Results: elastic constant C12 and longitudinal speed of sound of crystals that contain tungsten

This page collects the elastic constant C12 and longitudinal speed of sound of 12 crystals that contain tungsten, as calculated with SevenNet-l3i5 in SevenNet 0.13.0.

```
crystal     structure  C12 (GPa)  longitudinal speed of sound (km/s)
ZnAlW2         P4/mmm     165.32                               4.567
ZrHfWN3          P3m1     276.22                               5.753
ZrWN2           P-3m1     283.11                               6.539
Nb2Co7WMo3        R3m     165.07                               5.791
TaWGe            I4mm     193.75                               4.662
TiWN              R3m     194.83                               5.256
Pd4W             I4/m     160.56                               4.532
TaWMo2          F-43m     250.98                               4.986
Al6CuW         P4/mmm     120.28                               5.220
SrCaWMoO8         I-4      50.87                               4.466
HfWN2           P-6m2     318.87                               5.957
NbW3            Fm-3m     264.24                               5.017
```

Of all the entries, ZrWN2 comes out with the highest longitudinal speed of sound (6.539 km/s) and SrCaWMoO8 with the lowest longitudinal speed of sound (4.466 km/s). On the whole, crystals with a higher longitudinal speed of sound also have a higher elastic constant C12, though the trend is not strict. Comparing Nb2Co7WMo3 and TaWMo2 shows an exception. The longitudinal speed of sound is higher for Nb2Co7WMo3 (5.791 km/s) than for TaWMo2 (4.986 km/s). The elastic constant C12, however, is lower for Nb2Co7WMo3 (165.07 GPa) than for TaWMo2 (250.98 GPa). The same happens with Al6CuW and ZnAlW2: Al6CuW has the higher longitudinal speed of sound (5.220 km/s vs 4.567 km/s), while its elastic constant C12 (120.28 GPa) is lower than that of ZnAlW2 (165.32 GPa). Pd4W and SrCaWMoO8 have almost the same longitudinal speed of sound (4.532 km/s and 4.466 km/s), but their elastic constant C12 differs clearly: 160.56 GPa against 50.87 GPa.